Computed lattice parameter c and mean nearest-neighbour distance in crystals of space group P6/mmm

The table lists the lattice parameter c and mean nearest-neighbour distance of 9 crystals of space group P6/mmm, calculated with optB88-vdW in VASP.

```
crystal   c (Å)  mean nearest-neighbour distance (Å)
Ti       2.8163                                 2.69
KZn9Co2  3.7595                                 2.53
KAl9Co2  3.8571                                 2.52
KGa9Co2  3.8641                                 2.55
KMg9Co2  4.0680                                 2.75
BaAu2    4.1239                                 3.04
CoSn     4.2062                                 2.61
KIn9Co2  4.2719                                 2.82
LaB2     4.3209                                 2.24
```

- The mean nearest-neighbour distance ranges from 2.24 Å for LaB2 to 3.04 Å for BaAu2.
- There is no obvious connection here between the lattice parameter c and the mean nearest-neighbour distance.
- A similar lattice parameter c does not guarantee a similar mean nearest-neighbour distance. KIn9Co2 (4.2719 Å) and LaB2 (4.3209 Å) are close in lattice parameter c, yet their mean nearest-neighbour distance is 2.82 Å and 2.24 Å.